Calculations with PET-OMAD-S in UPET give the outward shift of the neighbours, defect formation energy and maximum shift of a host atom shown here. The set holds 10 silicon vacancies in crystals that contain silicon.

```
crystal,crystal structure,defect,mean outward shift of neighbours (Å),defect formation energy (eV),max. shift of a host atom (Å)
TiTaSi4,Amm2,"Si vacancy (site 4 of 4), cell of 29 atoms",-0.04,1.066,0.15
SiGe5Sn2,R3m,"Si vacancy, cell of 31 atoms",-0.34,1.299,0.47
Si11C,Pm,"Si vacancy (site 8 of 11), cell of 23 atoms",0.18,2.092,0.71
WMoSi3Ge,P2_1/m,"Si vacancy (next to 2 Ge, 2 Mo, 3 Si and 3 W), cell of 23 atoms",-0.02,2.142,0.15
Si3Ge13,Cm,"Si vacancy (site 3 of 3), cell of 31 atoms",-0.30,2.180,0.61
Ti7NiSi8,Cm,"Si vacancy (site 6 of 6), cell of 31 atoms",-0.03,2.239,0.17
W2Mo2Si7Ge,Pm,"Si vacancy (site 7 of 7), cell of 23 atoms",-0.01,2.427,0.13
Zr2HfTiSi4,Pm,"Si vacancy (site 1 of 4), cell of 31 atoms",-0.02,2.442,0.09
Si5GeSnC5,P3m1,"Si vacancy (site 2 of 5), cell of 35 atoms",0.47,6.721,0.55
TaSiC2,P3m1,"Si vacancy (site 4 of 4), cell of 47 atoms",0.29,7.255,0.35
```

In most cases, the outward shift of the neighbours is larger when the defect formation energy is higher. This is a tendency, not a law. Take the Si vacancy in Ti7NiSi8 and the Si vacancy in Si11C. The Si vacancy in Ti7NiSi8 has the higher defect formation energy, 2.239 eV against 2.092 eV. But its outward shift of the neighbours is smaller, −0.03 Å against 0.18 Å. Of all the crystals here, the Si vacancy in TaSiC2 has the highest defect formation energy. Its value is 7.255 eV. The lowest defect formation energy is that of the Si vacancy in TiTaSi4, 1.066 eV. The 3 crystals that contain carbon have a mean defect formation energy of 5.356 eV. The others average 1.971 eV. Two points about the defects. They are neutral, and their energies assume atoms are exchanged with the pure elements.